**Data: minimum direct gaps of crystals that contain indium**

The following 17 crystals that contain indium are listed with their minimum direct gaps, as calculated in VASP with HSE03. The crystal structures were relaxed beforehand with PBEsol. Unlike the other values, the mean atomic mass is not computed. It is derived from the formula.

| crystal | mean atomic mass (u) | minimum direct gap (eV) |
|---|---|---|
| InI3O9 (P6_3) | 49.2 | 4.35 |
| InBN2 (P3m1) | 38.4 | 1.67 |
| InAs (wurtzite) | 94.9 | 0.35 |
| In4Sb3P (P-4m2) | 106.9 | 0.26 |
| In3AsP2 (P3m1) | 80.2 | 0.86 |
| Al2InSb2As (P3m1) | 81.2 | 0.84 |
| AlIn3As3P (P3m1) | 78.4 | 0.92 |
| AlInP2 (R3m) | 50.9 | 2.28 |
| In2AsP (R3m) | 83.9 | 0.68 |
| AlIn3N4 (R-3m) | 53.4 | 1.81 |
| YScInN3 (Imm2) | 48.5 | 2.48 |
| AlIn2P3 (P3m1) | 58.3 | 1.91 |
| AlIn2Sb3 (P3m1) | 103.7 | 0.77 |
| Al2InBN4 (P3m1) | 29.5 | 2.02 |
| YAl2InN4 (Pmmm) | 39.2 | 2.16 |
| In6SbAs3P2 (P31m) | 91.4 | 0.61 |
| GaInCdO4 (R3m) | 51.6 | 1.99 |

The largest minimum direct gap belongs to InI3O9, at 4.35 eV. The smallest belongs to In4Sb3P, at 0.26 eV. In most cases, the larger the minimum direct gap, the lower the mean atomic mass. The tendency does not hold for InI3O9 and Al2InBN4. Although the minimum direct gap of InI3O9 (4.35 eV) is larger than that of Al2InBN4 (2.02 eV), its mean atomic mass (49.2 u) is higher than that of Al2InBN4 (29.5 u). Crystals that contain arsenic (6 of them) average 0.71 eV in minimum direct gap. The remaining crystals average 1.97 eV.